# Fermi velocity, transverse speed of sound and band gap across crystals that contain gallium

For 7 crystals that contain gallium I calculated the Fermi velocity, transverse speed of sound and band gap with PBE, using VASP, and collected the results in the table below.

| crystal | structure | mean Fermi velocity (×10⁵ m/s) | transverse speed of sound (km/s) | band gap (eV) |
|---|---|---|---|---|
| Ga2Pt | antifluorite | 9.7 | 1.460 | 0.000 |
| LiGa2Ni | Heusler | 9.0 | 2.627 | 0.000 |
| TiGa2Ag | Heusler | 3.0 | 1.412 | 0.000 |
| LuGa3 | Cu3Au type | 8.0 | 2.099 | 0.000 |
| GaBi | P4/mmm | 10.0 | 0.975 | 0.000 |
| GaP | rock salt | 8.0 | 2.528 | 0.000 |
| YGa3 | Cu3Au type | 7.6 | 2.450 | 0.000 |

For these crystals, knowing the Fermi velocity doesn't tell you much about the transverse speed of sound. The highest transverse speed of sound in the table belongs to LiGa2Ni (2.627 km/s). The lowest belongs to GaBi (0.975 km/s).